PBEsol calculations in GPAW 26.7.0 with local orbitals give the work function, density of states near the Fermi level and surface energy shown below for 6 films that contain titanium.

\begin{tabular}{lrrrrr}
\hline
crystal & crystal structure & film & work function (eV) & DOS within 0.2 eV of the Fermi level (states/eV per atom) & surface energy (J/m²) \\
\hline
TiRuO4(100) & Cmmm & 9.7 Å & 5.944 & 0.56 & 1.3 \\
TiPtGe2(100) & Pmn2\_1 & 5.5 Å & 4.538 & 0.63 & 1.6 \\
Ti2Si3Ge(010) & P2/c & 8.3 Å & 4.548 & 0.55 & 1.7 \\
TiNbCN(110) & P4/mmm & 6.5 Å & 3.484 & 0.40 & 1.7 \\
Ti2SiGe(010) & C2/m & 7.3 Å & 4.036 & 0.82 & 1.8 \\
Ti2O3(0001) & R-3c & 9.3 Å & 3.063 & 1.01 & 2.0 \\
\hline
\end{tabular}

Broadly, a crystal with a higher surface energy has a smaller work function. This does not hold for Ti2Si3Ge(010) and TiPtGe2(100). Although Ti2Si3Ge(010) has the higher surface energy (1.7 J/m² against 1.6 J/m²), its work function of 4.548 eV is larger than the 4.538 eV of TiPtGe2(100). The surface energy spans from 1.3 J/m² for TiRuO4(100) to 2.0 J/m² for Ti2O3(0001).